The table lists defect formation energy, maximum shift of a host atom and outward shift of the neighbours for 20 point defects in crystals that contain phosphorus. All values were calculated with PBEsol in the unnamed plane-wave code.

| crystal | crystal structure | defect | defect formation energy (eV) | max. shift of a host atom (Å) | mean outward shift of neighbours (Å) |
|---|---|---|---|---|---|
| AlGaSbP | Cm | Al-on-Ga antisite, −1.5% biaxial strain in the (10-10) plane, cell of 36 atoms | 0.0 | 0.035 | 0.010 |
| GaP | zinc blende | P-on-Ga antisite, cell of 32 atoms | 1.9 | 0.044 | 0.044 |
| In7As5P2 | R3m | As-on-P antisite (site 2 of 2), cell of 42 atoms | 0.0 | 0.065 | 0.063 |
| In6As5P | Cm | P-on-As antisite (site 4 of 5), cell of 36 atoms | 0.0 | 0.070 | -0.065 |
| TaWMoP3 | P3m1 | W vacancy, cell of 23 atoms | 2.2 | 0.091 | -0.083 |
| Sr2Au2AsP | P-6m2 | P-on-As antisite, cell of 24 atoms | -0.1 | 0.094 | -0.094 |
| Al2AsP | P3m1 | P-on-Al antisite (site 3 of 6), cell of 48 atoms | 2.4 | 0.108 | -0.009 |
| GaAlP2 | I-42d | Al vacancy, cell of 31 atoms | 4.8 | 0.141 | -0.124 |
| Al3InAs3P | Pm | In-on-Al antisite (next to 4 As), cell of 32 atoms | 0.7 | 0.143 | 0.140 |
| AlIn3P4 | P-43m | In-on-Al antisite, cell of 32 atoms | 0.7 | 0.144 | 0.144 |
| NiAsP | Pca2_1 | Ni vacancy, cell of 23 atoms | 3.6 | 0.153 | -0.057 |
| Mg2VGaP4 | I-4 | Ga-on-V antisite, cell of 32 atoms | 0.9 | 0.168 | 0.092 |
| NbP | I4_1md | Nb-on-P antisite, +1% biaxial strain in the (001) plane, cell of 36 atoms | 6.8 | 0.210 | 0.112 |
| Cd2AsP3 | C2 | As-on-Cd antisite, cell of 24 atoms | 1.8 | 0.234 | -0.010 |
| Na6BiP | P-6m2 | Na vacancy (3-fold site), cell of 23 atoms | 1.2 | 0.235 | -0.137 |
| AlIn4As2P3 | R3m | In-on-As antisite (site 2 of 2), cell of 30 atoms | 2.1 | 0.237 | 0.108 |
| AlGa3P2N2 | Cm | Al vacancy, cell of 31 atoms | 3.8 | 0.559 | 0.248 |
| Cu2WP2Cl2 | – | P vacancy, sheet, cell of 27 atoms | 1.5 | 0.772 | -0.068 |
| Ba2GaSnP | P2_1/m | Ga vacancy, cell of 29 atoms | 1.0 | 1.939 | -1.936 |
| PH4F | P6_3mc | H vacancy (next to 1 F), cell of 35 atoms | 2.0 | 1.944 | 1.905 |

Sorting by outward shift of the neighbours does not put the maximum shift of a host atom in any clear order. The H vacancy in PH4F has the largest outward shift of the neighbours in the table, 1.905 Å. The Ga vacancy in Ba2GaSnP has the smallest outward shift of the neighbours, -1.936 Å. All defects are neutral. Energies refer to exchange of atoms with the pure elements.